Films that contain aluminium, calculated ionisation energy, minimum direct gap and electron affinity

For 13 films that contain aluminium, the table gives the ionisation energy, minimum direct gap and electron affinity, as calculated with optB88-vdW in SIESTA. Before these calculations, the structures had been relaxed with PBEsol.

| crystal | crystal structure | film | ionisation energy (eV) | minimum direct gap (eV) | electron affinity (eV) |
|---|---|---|---|---|---|
| AlGaO3(10-11) | R-3 | 4.0 Å | 6.494 | 2.7 | 3.850 |
| AlGa2In2P5(010) | Imm2 | 7.9 Å | 5.350 | 1.5 | 4.190 |
| ScAlMgO4(11-20) | R3m | 8.1 Å | 5.779 | 3.8 | 1.942 |
| AlBiO3(11-20) | R3c | 10.7 Å | 6.099 | 2.2 | 3.961 |
| Al3GaO6(0001) | – | 9 Å, Ga at the surface | 6.702 | 4.1 | 2.642 |
| ScAl3O6(0001) | – | 9 Å, Sc at the surface | 3.058 | 2.5 | 0.670 |
| Al2GaAs3(11-20) | P3m1 | 6.0 Å | 5.338 | 0.5 | 4.989 |
| AlBN2(010) | Cm | 4.0 Å | 4.971 | 1.0 | 3.934 |
| AlGa3In2N6(10-10) | P31m | 9.9 Å | 5.547 | 1.3 | 4.259 |
| ScAl3N4(010) | Cm | 8.0 Å | 4.997 | 2.6 | 2.434 |
| YAlO3(11-20) | R-3c | 5.3 Å | 6.497 | 4.1 | 2.360 |
| AlIn2As3(100) | I-4m2 | 8.4 Å | 5.085 | 1.2 | 3.948 |
| Al2O3(0001) | – | 9 Å, Al at the surface | 7.009 | 5.1 | 1.934 |

- Range of the ionisation energy: from 3.058 eV for ScAl3O6(0001) to 7.009 eV for Al2O3(0001).
- Crystals with a higher ionisation energy mostly have a larger minimum direct gap as well.
- Counterexample: Al2GaAs3(11-20) and ScAl3O6(0001). Ionisation energy: 5.338 eV and 3.058 eV. Minimum direct gap: 0.5 eV and 2.5 eV. So Al2GaAs3(11-20) has the higher ionisation energy and yet the smaller minimum direct gap.
- Of the crystals, 3 contain scandium. Their mean ionisation energy is 4.611 eV, against 5.909 eV for the others.